For 8 crystals of three elements, the table gives the c-axis thermal expansion coefficient at 300 K, Young's modulus and elastic constant C12 as calculated with PET-OMAD-S in UPET.

```
crystal            c-axis thermal expansion coefficient at 300 K (×10⁻⁶/K)  Young's modulus (GPa)  C12 (GPa)
TaNb2N3 (R32)                                                            5                    477      177.4
AlAgO2 (P6_3/mmc)                                                        4                    168       83.0
AlB2As3 (I-4m2)                                                         17                    156       43.7
GaCuO2 (P6_3/mmc)                                                       −1                    149       87.9
BaAgSb (P6_3/mmc)                                                       42                     65       29.9
CsBiS2 (R-3m)                                                           22                     57       17.9
KHF2 (I4/mcm)                                                           44                     36       25.6
Mg2TeS (P3m1)                                                            3                     31       36.8
```

As a tendency, the elastic constant C12 is higher in those crystals whose Young's modulus is higher. Compare CsBiS2 and Mg2TeS: the first has the higher Young's modulus, 57 GPa against 31 GPa, but its elastic constant C12 is lower, 17.9 GPa against 36.8 GPa. With 177.4 GPa, TaNb2N3 has the highest elastic constant C12 of all, while the elastic constant C12 of CsBiS2, 17.9 GPa, is the lowest in the table.